Table: volume per atom, density, band gap and formation energy of crystals that contain hafnium

The table below lists the volume per atom, density, band gap and formation energy of 10 crystals that contain hafnium, all calculated with optB88-vdW in SIESTA 5.4.2.

```
crystal,structure,volume per atom (Å³),density (g/cm³),band gap (eV),formation energy (eV/atom)
Zr3HfSi8,Amm2,17.06,5.489,0.000,-0.57
BaSrHf2O6,Fm-3m,14.45,7.791,3.612,-3.79
HfO2,P2_1/c,11.71,9.948,3.929,-3.97
HfFeB,P-62m,11.85,11.455,0.000,-0.64
HfNbSiGe,P2_1/m,17.22,8.969,0.000,-0.49
ZrHfS4,P2/m,22.60,4.874,0.802,-1.89
HfSeS,P2/m,23.79,6.737,0.549,-1.69
HfVSi2,Pmmm,15.61,7.596,0.000,-0.24
ZrHf4N5,I4/m,11.85,12.261,0.000,-2.15
HfMoO5,I4mm,19.43,4.327,0.870,-2.66
```

The table showed a tendency for the volume per atom to be smaller in crystals whose density was higher. One case ran the other way: HfNbSiGe, with the higher density (8.969 g/cm³ against 7.596 g/cm³ for HfVSi2), had a volume per atom of 17.22 Å³, larger than the 15.61 Å³ of HfVSi2.

The mean atomic mass of HfNbSiGe was 93.0 u, that of HfVSi2 71.4 u. This higher mass outweighed the larger volume per atom of HfNbSiGe, so HfNbSiGe came out denser. Density being mean atomic mass over volume per atom, nothing else was needed to explain it. For HfSeS and HfMoO5 the tendency did not hold either. The density was 6.737 g/cm³ for HfSeS and 4.327 g/cm³ for HfMoO5, so the density of HfSeS was higher. The volume per atom was 23.79 Å³ for HfSeS and 19.43 Å³ for HfMoO5, so the volume per atom of HfSeS was larger. Although HfSeS had the larger volume per atom, it was the denser of the two. Its atoms were heavier on average, 96.5 u compared with 50.6 u for HfMoO5, and density is mean atomic mass divided by volume per atom. That explained it fully. The largest volume per atom in the table was found for HfSeS, at 23.79 Å³. The smallest volume per atom was that of HfO2, at 11.71 Å³.